## Calculated values: band gaps of crystals that contain nitrogen

For 6 crystals that contain nitrogen I calculated band gaps with r2SCAN+rVV10. The runs were done in VASP 6.6.1, and the results are in the table. The input structures are PBE+D3(BJ)-relaxed. Unlike the other columns, mean atomic mass follows from the formula and was not calculated.

```
crystal    structure  mean atomic mass (u)  band gap (eV)
B5Sb3N8         P3m1                    33           0.00
AlBN2             R3                    16           2.60
AlGa2B3N6        P-6                    24           3.12
Al3B5N8         P3m1                    15           0.00
Al2B2PN3        P3m1                    19           0.00
AlGa2N3        P-6m2                    35           1.87
```

Mean atomic mass and band gap show no clear relation in this table.